The table lists surface energy, work function and density of states near the Fermi level for 9 films with (11-20) faces that contain silicon, all calculated with PBEsol in VASP.

```
crystal          crystal structure   film  surface energy (J/m²)  work function (eV)  DOS within 0.2 eV of the Fermi level (states/eV per atom)
Fe2Si(11-20)                 P-3m1  5.8 Å                    2.5                4.95                                                        0.9
Ti2SiGe(11-20)               P-6m2  7.0 Å                    1.7                3.47                                                        1.1
ScHfSi(11-20)             P6_3/mmc  9.3 Å                    1.5                3.26                                                        1.2
CaAlSi(11-20)                P-6m2  8.4 Å                    1.1                4.18                                                        0.5
SiGeC(11-20)                  P3m1  8.2 Å                    1.1                4.58                                                        0.3
CaAl2Si2(11-20)              P-3m1  6.2 Å                    1.1                4.22                                                        0.3
Si5Ge4C(11-20)                 R3m  7.5 Å                    0.9                4.83                                                        0.3
SiSn(11-20)              NiAs type  7.6 Å                    0.7                4.48                                                        0.5
Si2GeC(11-20)               P6_3mc  3.4 Å                    0.5                4.52                                                        0.1
```

Looking down the density of states near the Fermi level column, the values run from 0.1 states/eV per atom for Si2GeC(11-20) to 1.2 states/eV per atom for ScHfSi(11-20). Crystals with a higher density of states near the Fermi level tend to have a higher surface energy as well, though not in every case. An exception is SiSn(11-20) against SiGeC(11-20). Its density of states near the Fermi level is higher (0.5 states/eV per atom against 0.3 states/eV per atom), yet its surface energy is lower (0.7 J/m² against 1.1 J/m²).